I calculated the density of states near the Fermi level, mean nearest-neighbour distance and band gap of 6 crystals that contain tellurium with PBE, using ABINIT, and collected the results in the following table.

```
crystal   structure  DOS within 0.2 eV of the Fermi level (states/eV per atom)  mean nearest-neighbour distance (Å)  band gap (eV)
PdTe2     CdI2 type                                                       0.49                               2.7393            0.0
SnTe        WC type                                                       0.39                               3.2275            0.0
Cd3SnTe4     P4/mmm                                                       0.29                               3.0477            0.0
AlAgTe2       P-3m1                                                       0.16                               2.8969            0.0
Ag4TeS         R-3m                                                       0.13                               2.7126            0.0
Hg2TeS          R3m                                                       0.08                               2.6612            0.0
```

I found that a larger mean nearest-neighbour distance usually went together with a higher density of states near the Fermi level. Cd3SnTe4 and PdTe2 went against this. With 3.0477 Å, Cd3SnTe4 had a larger mean nearest-neighbour distance than PdTe2, which had 2.7393 Å. Even so, the density of states near the Fermi level of Cd3SnTe4, 0.29 states/eV per atom, was lower than that of PdTe2, 0.49 states/eV per atom. SnTe had the largest mean nearest-neighbour distance of all the crystals, 3.2275 Å, whereas the mean nearest-neighbour distance of Hg2TeS was the smallest, 2.6612 Å.